## Films with (110) faces: electron affinity, ionisation energy and band gap

The table below lists the electron affinity, ionisation energy and band gap of 9 films with (110) faces. All values were calculated with LDA in VASP 6.6.1. The crystal structures used here had been relaxed beforehand with r2SCAN.

| crystal | crystal structure | film | electron affinity (eV) | ionisation energy (eV) | band gap (eV) |
|---|---|---|---|---|---|
| Ca2AuN(110) | Cmcm | 3.4 Å | 2.343 | 3.0 | 0.6 |
| ThSiO4(110) | I4_1/amd | 5.0 Å | 3.381 | 7.1 | 3.7 |
| InCuSe2(110) | I-42d | 4.1 Å | 4.286 | 5.6 | 1.3 |
| ZnS(110) | zinc blende | 15.4 Å | 4.086 | 6.2 | 2.1 |
| Si3Sn(110) | C2/m | 11.6 Å, H-capped | 3.840 | 4.9 | 1.1 |
| SiGe(110) | zinc blende | 3.9 Å, H-capped | 3.025 | 5.1 | 2.1 |
| CdGeAs2(110) | I-42d | 4.2 Å | 4.615 | 5.5 | 0.9 |
| KCl(110) | CsCl type | 13.2 Å | 1.634 | 5.8 | 4.2 |
| InAgSe2(110) | I-42d | 6.4 Å | 4.585 | 5.9 | 1.3 |

KCl(110) came out with the largest band gap, 4.2 eV, and Ca2AuN(110) with the smallest band gap, 0.6 eV. When the crystals were compared, those with a higher ionisation energy mostly also had a larger band gap.

This did not hold for InCuSe2(110) and SiGe(110). The ionisation energy of InCuSe2(110) was higher, 5.6 eV against 5.1 eV, yet its band gap was smaller, 1.3 eV against 2.1 eV. A second departure from the tendency appeared for ZnS(110) against KCl(110). The higher ionisation energy belonged to ZnS(110) (6.2 eV, compared with 5.8 eV for KCl(110)), but the band gap we calculated for ZnS(110) (2.1 eV) is smaller than that for KCl(110) (4.2 eV).